This entry records elastic constant C11, minimum optical phonon frequency, Poisson's ratio and transverse speed of sound for 9 crystals of four elements. None of the values are measured: each comes from a MACE-MPA-0 calculation in MACE 0.3.16.

| crystal | C11 (GPa) | min. optical phonon at Γ (cm⁻¹) | Poisson's ratio | transverse speed of sound (km/s) |
|---|---|---|---|---|
| Li2NbSbO6 (R-3) | 252.5 | 140 | 0.218 | 4.3 |
| Li2ZrWO6 (R3) | 200.1 | 132 | 0.231 | 3.6 |
| Sr2HfSiO6 (Fm-3m) | 326.8 | 93 | 0.245 | 4.1 |
| ZrHf2VN4 (P3m1) | 439.4 | 85 | 0.263 | 3.6 |
| Si5Ge2PbC4 (R3) | 145.6 | 50 | 0.327 | 2.7 |
| MgCd2SeS2 (P3m1) | 75.4 | 29 | 0.359 | 1.9 |
| BaCaHf2O6 (Fm-3m) | 325.4 | −178 | 0.259 | 3.6 |
| CaTiSO2 (P4/mmm) | 297.3 | −217 | 0.258 | 4.6 |
| Cs2NbSbO6 (P4/mmm) | 243.6 | −352 | 0.212 | 3.7 |

Minimum optical phonon frequency and Poisson's ratio do not appear to be connected in any clear way across these crystals. The minimum optical phonon frequency is highest for Li2NbSbO6 (140 cm⁻¹) and lowest for Cs2NbSbO6 (−352 cm⁻¹). Imaginary phonon frequencies are shown in the table as negative values. Any such value means the structure is unstable in the form given.